## Table of electron affinity, band gap and ionisation energy for films with (11-20) faces

The values below were calculated, not measured. They cover electron affinity, band gap and ionisation energy for 9 films with (11-20) faces and were obtained with r2SCAN in GPAW.

| crystal | crystal structure | film | electron affinity (eV) | band gap (eV) | ionisation energy (eV) |
|---|---|---|---|---|---|
| MgSiN2(11-20) | R-3m | 4.2 Å | 3.194 | 0.888 | 4.082 |
| Ge(11-20) | P6_3/mmc | 10.0 Å, H-capped | 3.264 | 1.338 | 4.602 |
| Si5Sn(11-20) | P3m1 | 7.9 Å, H-capped | 3.410 | 1.406 | 4.816 |
| Ge2SnTe2Se(11-20) | P3m1 | 8.4 Å | 4.058 | 0.934 | 4.992 |
| AlInAs2(11-20) | P3m1 | 6.2 Å | 4.342 | 1.199 | 5.541 |
| Li2HCl(11-20) | R-3m | 8.3 Å | 1.421 | 4.129 | 5.550 |
| Cd2PCl(11-20) | R3m | 6.5 Å | 3.864 | 1.686 | 5.551 |
| YTeCl(11-20) | P6_3mc | 8.5 Å | 3.409 | 2.154 | 5.563 |
| CdTe(11-20) | wurtzite | 9.2 Å | 3.595 | 2.083 | 5.678 |

In most pairs of crystals, the one with the higher ionisation energy also had the larger band gap. Ge2SnTe2Se(11-20) and Ge(11-20) did not fit the tendency. Ge2SnTe2Se(11-20) had the higher ionisation energy, 4.992 eV against 4.602 eV, and still the smaller band gap, 0.934 eV against 1.338 eV. The tendency also failed for AlInAs2(11-20) compared with Si5Sn(11-20): the ionisation energy was 5.541 eV for AlInAs2(11-20) and 4.816 eV for Si5Sn(11-20), so AlInAs2(11-20) had the higher ionisation energy, but the band gap of AlInAs2(11-20) (1.199 eV) was smaller than that of Si5Sn(11-20) (1.406 eV).